This entry collects 16 crystals of space group R3m. For each one, the minimum optical phonon frequency, volume per atom and elastic constant C13 were calculated with MACE-MPA-0, and the runs were done in MACE.

\begin{tabular}{lrrr}
\hline
crystal & min. optical phonon at Γ (cm⁻¹) & volume per atom (Å³) & C13 (GPa) \\
\hline
In5Au2Sb7 & 11.02 & 34.2 & 27.56 \\
Cu3Ag3Sn2 & 12.42 & 17.1 & 67.93 \\
Mg3GaAu3Sb & 14.90 & 20.9 & 30.08 \\
Cd7Se2S5 & 19.46 & 27.4 & 32.49 \\
HfSi7C8 & 21.35 & 11.2 & 84.74 \\
InAuTe2 & 22.23 & 35.6 & 11.56 \\
YAlO3 & 36.75 & 10.3 & 38.55 \\
Be4CdTeS4 & 42.04 & 18.3 & 41.69 \\
CoNiSi2Bi2 & 47.14 & 18.6 & 86.19 \\
ScZn3InO6 & 53.60 & 12.9 & 77.46 \\
BaZrPI & 58.45 & 29.6 & 25.41 \\
KNbS3 & 72.04 & 24.3 & 23.99 \\
LiFe6SiGe3 & 78.96 & 12.7 & 56.64 \\
CdAl2O4 & 90.07 & 11.3 & 54.90 \\
ZrAlCN & 160.19 & 11.1 & 85.08 \\
TiTaC & 164.69 & 13.5 & 97.50 \\
\hline
\end{tabular}

Looking down the table, you will see that a lower elastic constant C13 mostly comes with a larger volume per atom, although not in every case. There are exceptions, CoNiSi2Bi2 among them. Its volume per atom (18.6 Å³) is larger than that of YAlO3 (10.3 Å³), while its elastic constant C13 (86.19 GPa) is higher than that of YAlO3 (38.55 GPa). Of all entries, TiTaC has the highest elastic constant C13 (97.50 GPa) and InAuTe2 has the lowest elastic constant C13 (11.56 GPa). A mean elastic constant C13 of 89.11 GPa is found for the 3 crystals that contain carbon, against 44.19 GPa for the remaining ones. A similar volume per atom does not guarantee a similar elastic constant C13. Compare Be4CdTeS4 (18.3 Å³, 41.69 GPa) with CoNiSi2Bi2 (18.6 Å³, 86.19 GPa).